A comparison of density, formation energy and volume per atom for crystals of space group P3m1 that contain silicon

The 9 crystals of space group P3m1 that contain silicon in the table below are compared by their density, formation energy and volume per atom, which were computed with GPAW at the PW91 level.

| crystal | density (g/cm³) | formation energy (eV/atom) | volume per atom (Å³) |
|---|---|---|---|
| TaSiC2 | 7.78 | −0.03 | 12.435 |
| HfSiC2 | 7.18 | −0.12 | 13.327 |
| Si2SnPb5 | 6.99 | 0.30 | 35.959 |
| NiPtRuSi6 | 6.39 | −0.33 | 15.108 |
| NiPdRuSi6 | 5.33 | −0.26 | 15.050 |
| CoNiRuSi6 | 5.15 | −0.34 | 13.870 |
| Si2Ge5Sn | 4.59 | 0.06 | 24.306 |
| ZrSiC2 | 4.44 | −0.10 | 13.412 |
| Si2SnC5 | 4.40 | 0.82 | 11.083 |

The two ends of the range of volume per atom are Si2SnPb5, with the largest volume per atom of 35.959 Å³, and Si2SnC5, with the smallest volume per atom of 11.083 Å³. Knowing the volume per atom of a crystal in this table does not give a clear indication of its formation energy. Taking only the 3 crystals that contain tin, the mean volume per atom is 23.783 Å³, while for the remaining crystals it is 13.867 Å³.